### A table of volume per atom, band gap and density for crystals of space group I-4m2 that contain selenium

Below you will find 16 crystals of space group I-4m2 that contain selenium, together with their volume per atom, band gap and density. These numbers were calculated using GPAW and LDA.

| crystal | volume per atom (Å³) | band gap (eV) | density (g/cm³) |
|---|---|---|---|
| Zn2BeSe3 | 19.8 | 2.0 | 5.28 |
| MgZn2SeS2 | 20.6 | 2.0 | 4.01 |
| Zn2CdSeS2 | 21.1 | 1.3 | 5.05 |
| BeCd2Se3 | 23.1 | 1.0 | 5.64 |
| ZnCd2SeS2 | 22.9 | 0.9 | 5.25 |
| Zn2CdTe2Se | 26.7 | 0.8 | 5.99 |
| Zn2HgTe2Se | 26.9 | 0.2 | 6.86 |
| GeSb2Se4 | 24.7 | 0.0 | 6.07 |
| SnPbTeSe | 28.9 | 0.0 | 7.65 |
| In2CuAsSe2 | 24.6 | 0.0 | 5.92 |
| GaGeSbSe4 | 22.6 | 0.0 | 6.08 |
| ZnHg2SeS2 | 23.4 | 0.0 | 7.20 |
| GeBi2Se4 | 26.2 | 0.0 | 7.31 |
| GeSb2Te2Se2 | 26.7 | 0.0 | 6.47 |
| GeBi2Te2Se2 | 28.2 | 0.0 | 7.60 |
| InGeSbSe4 | 24.0 | 0.0 | 6.19 |

The density and the volume per atom tend to rise together in this table, although not without exception. Not every pair follows this. The volume per atom of ZnHg2SeS2 (23.4 Å³) is smaller than that of Zn2CdTe2Se (26.7 Å³), even though ZnHg2SeS2 has a higher density, 7.20 g/cm³ against 5.99 g/cm³. The same thing happens with GaGeSbSe4 and In2CuAsSe2. Although GaGeSbSe4 has a higher density than In2CuAsSe2 (6.08 g/cm³ versus 5.92 g/cm³), its volume per atom is smaller (22.6 Å³ versus 24.6 Å³). The density of a crystal is its mean atomic mass divided by its volume per atom. With the mass in u and the volume in Å³, multiplying by 1.6605 gives the density in g/cm³. The 5 crystals that contain tellurium have a mean density of 6.91 g/cm³, while the rest have a mean of 5.82 g/cm³.